# Computed volume per atom and effective hole mass for crystals that contain silver

This table holds calculated volume per atom and effective hole mass for 9 crystals that contain silver, obtained with PBE in VASP 6.6.1.

```json
[
  {"crystal": "Zn2InAgSe4 (I-42m)", "volume per atom (Å³)": 26.16, "hole mass (mₑ)": 0.1},
  {"crystal": "HfAg4S4 (I-42m)", "volume per atom (Å³)": 23.65, "hole mass (mₑ)": 2.0},
  {"crystal": "Cs5AgS3 (P-62m)", "volume per atom (Å³)": 42.95, "hole mass (mₑ)": 2.3},
  {"crystal": "AgReS4 (I4_1/amd)", "volume per atom (Å³)": 26.68, "hole mass (mₑ)": 2.0},
  {"crystal": "KNaAg2Se2 (Cm)", "volume per atom (Å³)": 27.61, "hole mass (mₑ)": 0.7},
  {"crystal": "ZnAg2SiS4 (I-42m)", "volume per atom (Å³)": 21.27, "hole mass (mₑ)": 1.1},
  {"crystal": "Na6AgAuO4 (Cmmm)", "volume per atom (Å³)": 18.64, "hole mass (mₑ)": 4.5},
  {"crystal": "LiAgCl2 (P4/mmm)", "volume per atom (Å³)": 20.42, "hole mass (mₑ)": 0.7},
  {"crystal": "CsKLaAgCl6 (F-43m)", "volume per atom (Å³)": 33.51, "hole mass (mₑ)": 0.9}
]
```

The effective hole mass and the volume per atom did not appear to be related in any clear way here. For volume per atom, the extremes were Cs5AgS3 at 42.95 Å³ and Na6AgAuO4 at 18.64 Å³.